# Computed net spin moment per atom and mean nearest-neighbour distance of crystals that contain vanadium

For 6 crystals that contain vanadium, the net spin moment per atom and mean nearest-neighbour distance given here were obtained from calculations with PBEsol, performed in GPAW 26.7.0.

```
crystal     structure  net moment per atom (μB)  mean nearest-neighbour distance (Å)
VS2              Pa-3                     0.474                                2.376
LaVO3            Imma                     0.400                                2.059
VPt3       Cu3Au type                     0.311                                2.739
MgVF5            C2/c                     0.286                                1.922
Ti3VN4          Pm-3m                     0.089                                2.091
K4VBiCl12        R-3m                     0.025                                2.660
```

The net spin moment per atom does not follow the mean nearest-neighbour distance in any recognizable way across the crystals listed. The values of the net spin moment per atom span the interval between 0.025 μB, found for K4VBiCl12, and 0.474 μB, found for VS2.